This table lists the interlayer binding energy, ionisation energy and electron affinity of 6 sheets that contain bismuth, as calculated with PBE+D3(BJ) in Quantum ESPRESSO.

| crystal | form | binding energy of the two layers (J/m²) | ionisation energy (eV) | electron affinity (eV) |
|---|---|---|---|---|
| BiSbTe3 | turned 180°, Te over a deeper Te | 0.438 | 4.785 | 4.3 |
| Bi2Te3 | parallel, Te over Te | 0.232 | 5.102 | 4.3 |
| Bi2Te2Se | parallel, Te over Se | 0.436 | 5.053 | 4.5 |
| Bi2TeSe2 | turned 180°, Se over Te | 0.381 | 5.482 | 4.7 |
| Bi2Se2S | turned 180°, Se over Bi | 0.365 | 5.628 | 5.0 |
| Bi2S3 | parallel, S over a deeper S | 0.344 | 6.057 | 5.3 |

With 0.438 J/m², BiSbTe3 has the highest interlayer binding energy listed, while Bi2Te3 has the lowest at 0.232 J/m². Where the interlayer binding energy is higher, the ionisation energy tends to be lower. Bi2Se2S and Bi2Te3 go against this tendency. The interlayer binding energy of Bi2Se2S is higher (0.365 J/m² against 0.232 J/m²), but its ionisation energy is higher (5.628 eV against 5.102 eV).